Point defects in crystals that contain bismuth: distance to the site's neighbours and maximum gap near the Fermi level

Listed below are the distance to the site's neighbours and maximum gap near the Fermi level of 12 point defects in crystals that contain bismuth. All values were obtained from PBEsol calculations in GPAW.

```
crystal	crystal structure	defect	mean distance to neighbours (Å)	max. gap near the Fermi level (eV)
BiSbTe2S	–	12.5% P, sheet	2.66	0.69
BiSbTe3	–	Ti-doped, sheet, cell of 20 atoms	2.82	0.61
Na3BiSe4	I-43m	Ge-doped, cell of 32 atoms	2.38	1.04
SnBiSbSe4	–	Ge-doped, sheet, cell of 28 atoms	2.82	0.24
InBi2SbTe6	–	S-doped, sheet, cell of 20 atoms	2.66	0.37
NaBiTe2	R3m	12.5% Mg	2.81	0.80
InBiPBr	–	25% S, sheet	2.59	0.43
BiBrO	–	Pb-doped, sheet, cell of 24 atoms	2.38	1.96
Cs2AgBiF6	Fm-3m	In-doped, cell of 40 atoms	2.55	1.84
Ca3BiN	Pm-3m	14.3% Sn	3.40	0.28
BiSb3Te5Se	–	10% P, sheet	2.63	0.69
Bi2Sb2Te5Se	–	10% As, sheet	2.76	0.64
```

A larger maximum gap near the Fermi level is mostly accompanied by a smaller distance to the site's neighbours in this table. One deviation concerns NaBiTe2 with 12.5% Mg and InBiPBr with 25% S: with 0.80 eV against 0.43 eV, NaBiTe2 with 12.5% Mg has the larger maximum gap near the Fermi level, yet its distance to the site's neighbours, 2.81 Å, is larger than the 2.59 Å of InBiPBr with 25% S.